**Calculated mean nearest-neighbour distance and band gap for crystals that contain bromine**

Listed are 6 crystals that contain bromine with their mean nearest-neighbour distance and band gap, as calculated in VASP with optB88-vdW. The mean atomic mass was derived from the formula alone.

| crystal | mean atomic mass (u) | mean nearest-neighbour distance (Å) | band gap (eV) |
|---|---|---|---|
| SnPBr (P3m1) | 76.53 | 2.728 | 0.462 |
| KAuBr2 (P-3m1) | 98.97 | 3.012 | 0.912 |
| InAgBrCl (Amm2) | 84.51 | 2.808 | 1.103 |
| Tl2BrCl (P4/mmm) | 131.03 | 3.392 | 1.901 |
| CdBr2 (R-3m) | 90.74 | 2.814 | 2.524 |
| Rb2BrCl (P4/mmm) | 71.57 | 3.468 | 4.403 |

In most pairs of crystals, the one with the larger mean nearest-neighbour distance also had the larger band gap. The comparison of KAuBr2 with InAgBrCl ran the other way. With 3.012 Å against 2.808 Å, KAuBr2 had the larger mean nearest-neighbour distance, yet its band gap of 0.912 eV was smaller than the 1.103 eV of InAgBrCl. In mean nearest-neighbour distance, the table spanned 2.728 Å (SnPBr) to 3.468 Å (Rb2BrCl).